Listed are 8 sheets that contain tungsten with their band gap and mean nearest-neighbour distance, as calculated with rev-vdW-DF2 in VASP.

| crystal | form | band gap (eV) | mean nearest-neighbour distance (Å) |
|---|---|---|---|
| VWS4 | 2 layers | 0.000 | 2.3654 |
| ReWMoS6 | single layer | 0.000 | 2.3920 |
| NbW3S8 | 2 layers | 0.000 | 2.4201 |
| TaWMo2S8 | single layer | 0.000 | 2.4144 |
| WTe2 | turned 180°, Te over W | 1.021 | 2.7351 |
| WMoTe2Se2 | 3 layers | 1.022 | 2.6044 |
| WMoTe3S | single layer | 1.072 | 2.5726 |
| W3Se2S4 | single layer | 1.809 | 2.4416 |

In most cases, the mean nearest-neighbour distance increases as the band gap does. W3Se2S4 departs from this. Its band gap is larger than that of WTe2 (1.809 eV against 1.021 eV), yet its mean nearest-neighbour distance is smaller (2.4416 Å against 2.7351 Å). The largest mean nearest-neighbour distance is found for WTe2 and the smallest mean nearest-neighbour distance for VWS4, at 2.7351 Å and 2.3654 Å.